Crystals of space group I4/mmm and their elastic constant C44, density and mean nearest-neighbour distance

Below you'll find 15 crystals of space group I4/mmm with their elastic constant C44, density and mean nearest-neighbour distance. These are calculated values. The method was SevenNet-l3i5, run in SevenNet.

```
crystal,C44 (GPa),density (g/cm³),mean nearest-neighbour distance (Å)
Au,22.1,17.7,2.8737
Hf3C2N,142.8,12.9,2.2936
AlPd7,73.8,10.5,2.7416
LiTlAg2,18.4,9.3,2.9917
Zr2HfN3,99.6,9.2,2.2582
ThMn2Ge2,44.9,9.2,2.5778
HfCr2CN2,107.5,8.7,2.0784
TaAl2Ni,28.3,8.1,2.7184
ZrHfTi2N4,110.0,8.0,2.2018
Sn,1.4,7.0,3.3291
AlNi2,106.8,6.9,2.4521
Zr3C2N,125.4,6.7,2.3368
Ti3C2N,156.7,5.0,2.1469
Sr4Sb2O,15.9,4.7,2.8636
Mg4CdO5,84.1,4.5,2.1080
```

Ti3C2N has the highest elastic constant C44 in the table, at 156.7 GPa. Sn has the lowest, at 1.4 GPa. Crystals with a higher elastic constant C44 mostly have a smaller mean nearest-neighbour distance. It is a tendency, not a strict rule. Zr3C2N is one case that doesn't fit. Its elastic constant C44 of 125.4 GPa is higher than the 84.1 GPa of Mg4CdO5. Its mean nearest-neighbour distance of 2.3368 Å is larger than the 2.1080 Å of Mg4CdO5. 6 crystals in the table contain nitrogen. Their mean elastic constant C44 is 123.7 GPa, against 44.0 GPa for the others.